# Worked example with films that contain gallium: mean nearest-neighbour distance, surface energy, minimum direct gap and electron affinity

The table below lists the mean nearest-neighbour distance, surface energy, minimum direct gap and electron affinity of 15 films that contain gallium, all calculated with r2SCAN in VASP.

| crystal | crystal structure | film | mean nearest-neighbour distance (Å) | surface energy (J/m²) | minimum direct gap (eV) | electron affinity (eV) |
|---|---|---|---|---|---|---|
| Ga5As3P2(100) | Imm2 | 3.9 Å | 2.326 | 0.622 | 2.01 | 3.6 |
| Ga2InP3(110) | Cmc2_1 | 11.6 Å | 2.368 | 0.711 | 2.03 | 3.8 |
| GaInP2(11-20) | R3m | 8.0 Å | 2.386 | 0.721 | 1.94 | 3.9 |
| AlGa4Sb5(100) | Imm2 | 8.7 Å | 2.646 | 0.587 | 0.89 | 3.9 |
| Ga6As5P(010) | Cm | 11.9 Å | 2.404 | 0.728 | 1.57 | 4.0 |
| Ga2InSb3(100) | I-4m2 | 8.9 Å | 2.685 | 0.492 | 0.71 | 4.0 |
| GaSb(10-10) | wurtzite | 11.4 Å | 2.625 | 0.480 | 0.91 | 4.0 |
| Al4GaSb5(100) | Imm2 | 8.7 Å | 2.656 | 0.631 | 1.00 | 4.0 |
| Al2GaSb3(010) | Imm2 | 13.1 Å | 2.662 | 0.675 | 1.40 | 4.1 |
| GaAlAs2(11-20) | R3m | 12.2 Å | 2.437 | 0.794 | 1.66 | 4.1 |
| Al2GaSb2As(010) | Imm2 | 12.7 Å | 2.531 | 0.673 | 1.01 | 4.3 |
| GaHgSbTe(11-20) | R3m | 6.6 Å | 2.661 | 0.322 | 0.86 | 4.6 |
| Ga2InSbAs2(11-20) | P3m1 | 6.4 Å | 2.528 | 0.492 | 0.68 | 4.6 |
| Ga3Sb2P(100) | Imm2 | 6.2 Å | 2.451 | 0.642 | 0.81 | 4.7 |
| Al3Ga2Sb4P(11-20) | R3m | 6.4 Å | 2.561 | 0.635 | 0.43 | 4.8 |

Looking down the column, Al3Ga2Sb4P(11-20) has the largest electron affinity in the table (4.8 eV), while Ga5As3P2(100) has the smallest (3.6 eV). Next, compare minimum direct gap and electron affinity. In this table, a larger minimum direct gap usually goes along with a smaller electron affinity.

Not every pair follows it. Compare GaAlAs2(11-20) and AlGa4Sb5(100): the minimum direct gap of GaAlAs2(11-20) is 1.66 eV, that of AlGa4Sb5(100) is 0.89 eV, but for the electron affinity we find 4.1 eV for GaAlAs2(11-20) and 3.9 eV for AlGa4Sb5(100), so the electron affinity of GaAlAs2(11-20) is larger. Splitting the table into two groups helps. Those that contain antimony, 10 crystals in all, average 4.3 eV in electron affinity, compared with 3.9 eV for the rest.